Results for crystals that contain zinc: density and mean nearest-neighbour distance

Here we turn to 13 crystals that contain zinc. Their density and mean nearest-neighbour distance, as listed in the table, come from calculations with PBEsol performed in VASP 6.6.1. The mean atomic mass is not a calculated result. It follows directly from the chemical formula.

| crystal | density (g/cm³) | mean nearest-neighbour distance (Å) | mean atomic mass (u) |
|---|---|---|---|
| ZnCuH4S2O10 (P-1) | 3.34 | 1.380 | 20 |
| ZnP2 (I4_122) | 3.91 | 2.274 | 42 |
| Mg3Zn3Se2S4 (Cm) | 4.07 | 2.386 | 46 |
| Ca3Zn4P4 (Immm) | 4.20 | 2.559 | 46 |
| Li2Zn2PN (P-4m2) | 4.24 | 2.230 | 32 |
| Mg4ZnO5 (R-3m) | 4.28 | 2.106 | 24 |
| Cs2ZnPbBr6 (P4/mmm) | 4.82 | 2.900 | 102 |
| Zn5CdTe3Se3 (P3m1) | 5.62 | 2.521 | 88 |
| ZnPbSeS (Pmm2) | 6.39 | 2.555 | 96 |
| Zn3GaN (Pm-3m) | 6.60 | 2.236 | 56 |
| Pr2TiZnO6 (Fm-3m) | 6.98 | 2.078 | 49 |
| ZnCo6P4 (P-6m2) | 7.53 | 2.245 | 49 |
| Zn2HgSn (F-43m) | 9.22 | 2.975 | 113 |

Crystals with a larger mean nearest-neighbour distance tend to have a higher mean atomic mass as well. A comparison of ZnP2 with Pr2TiZnO6 runs the other way. With 2.274 Å against 2.078 Å, the mean nearest-neighbour distance of ZnP2 is larger, while its mean atomic mass, 42 u against 49 u, is lower.